For 16 crystals of space group P-4m2, the band gap and volume per atom given below were obtained from r2SCAN+rVV10 calculations performed in VASP.

| crystal | band gap (eV) | volume per atom (Å³) |
|---|---|---|
| CdHgI4 | 1.86 | 40.8 |
| MgHgTe2 | 1.00 | 34.1 |
| Cd2TeS | 0.90 | 29.6 |
| Mg2TeSe | 2.48 | 29.5 |
| CdCl2 | 3.34 | 27.5 |
| MgCdSe2 | 2.02 | 27.2 |
| SiGe2Sn | 0.28 | 24.6 |
| Al2SbP | 0.87 | 24.5 |
| Ga2SbP | 0.46 | 24.1 |
| AlInP2 | 1.85 | 22.7 |
| Zr2CuSb3 | 0.00 | 22.0 |
| In2AsN | 0.00 | 21.2 |
| In2PN | 0.00 | 20.1 |
| Si2GeC | 0.00 | 15.1 |
| Al2PN | 0.00 | 14.7 |
| TiSiC2 | 0.80 | 11.7 |

The volume per atom of CdHgI4, 40.8 Å³, is the largest volume per atom in the set. At the other end lies TiSiC2, with 11.7 Å³. Across the table, volume per atom and band gap tend to increase together: crystals with a larger volume per atom mostly have a larger band gap.

The tendency does not hold for Zr2CuSb3 relative to TiSiC2: with 22.0 Å³ against 11.7 Å³, Zr2CuSb3 has the larger volume per atom, but its band gap of 0.00 eV is smaller than that of TiSiC2, 0.80 eV. A similar departure occurs for CdHgI4 and CdCl2. Although CdHgI4 has the larger volume per atom (40.8 Å³, compared with 27.5 Å³ for CdCl2), the band gap of CdHgI4 is smaller, at 1.86 eV against 3.34 eV. Separating the 4 crystals that contain cadmium from the others gives mean volume per atom values of 31.3 Å³ and 22.0 Å³, respectively.